The table lists the density and mean nearest-neighbour distance of 15 crystals of space group Pm that contain phosphorus, calculated with MACE-MPA-0 in MACE.

```json
[
  {"crystal": "Ta2NbPN2", "density (g/cm³)": 10.51, "mean nearest-neighbour distance (Å)": 2.1864},
  {"crystal": "ZrHfCoP", "density (g/cm³)": 9.17, "mean nearest-neighbour distance (Å)": 2.4874},
  {"crystal": "In4Sb2AsP", "density (g/cm³)": 5.28, "mean nearest-neighbour distance (Å)": 2.6743},
  {"crystal": "AlGa2InPN3", "density (g/cm³)": 5.09, "mean nearest-neighbour distance (Å)": 2.0504},
  {"crystal": "Ga4Sb2AsP", "density (g/cm³)": 5.07, "mean nearest-neighbour distance (Å)": 2.4811},
  {"crystal": "In8As5P3", "density (g/cm³)": 5.05, "mean nearest-neighbour distance (Å)": 2.6174},
  {"crystal": "Al2Ga4Sb2PN3", "density (g/cm³)": 4.64, "mean nearest-neighbour distance (Å)": 2.1025},
  {"crystal": "AlGaIn2As2P2", "density (g/cm³)": 4.46, "mean nearest-neighbour distance (Å)": 2.4657},
  {"crystal": "Al2Ga2Sb3P", "density (g/cm³)": 4.46, "mean nearest-neighbour distance (Å)": 2.5335},
  {"crystal": "AlIn7AsP7", "density (g/cm³)": 4.45, "mean nearest-neighbour distance (Å)": 2.5365},
  {"crystal": "Al2GaIn2As2P3", "density (g/cm³)": 4.11, "mean nearest-neighbour distance (Å)": 2.4581},
  {"crystal": "Al4Sb2AsP", "density (g/cm³)": 3.72, "mean nearest-neighbour distance (Å)": 2.4773},
  {"crystal": "Al3GaInAs2P3", "density (g/cm³)": 3.69, "mean nearest-neighbour distance (Å)": 2.4305},
  {"crystal": "AlGa2BP4", "density (g/cm³)": 3.37, "mean nearest-neighbour distance (Å)": 2.2038},
  {"crystal": "Al3InP4", "density (g/cm³)": 3.00, "mean nearest-neighbour distance (Å)": 2.3990}
]
```

No clear relation between the density and the mean nearest-neighbour distance is apparent in this table.